This table covers band gaps for 9 crystals of space group P3m1 that contain sulfur. The numbers come from calculations. They were run in VASP with mBJ. The geometries were not relaxed in this step. They had been relaxed with PBEsol before. The atomic mass column needs no calculation. The formula fixes it.

```
crystal,band gap (eV),mean atomic mass (u)
Cd4Te2SeS,1.391,102.0
ZnCdSeS,2.103,72.2
ZnCd7S8,2.757,69.3
Zn6Cd2Se3S5,2.251,63.4
Zn3SeS2,3.078,56.5
CaZn2SeS2,3.281,52.3
Zn8SeS7,3.144,51.7
MgZnSeS,3.293,50.2
ZnBe3Se2S2,4.141,39.3
```

Among these crystals, ZnBe3Se2S2 has the largest band gap. Cd4Te2SeS has the smallest one. The band gap tends to go against the mean atomic mass. Crystals whose mean atomic mass is higher mostly have a band gap that is smaller. An exception is ZnCd7S8 compared with Zn6Cd2Se3S5. Its mean atomic mass is higher: 69.3 u versus 63.4 u. Its band gap is larger: 2.757 eV versus 2.251 eV. Split the table into two groups. The 4 crystals that contain cadmium have a mean band gap of 2.126 eV. The rest average 3.387 eV.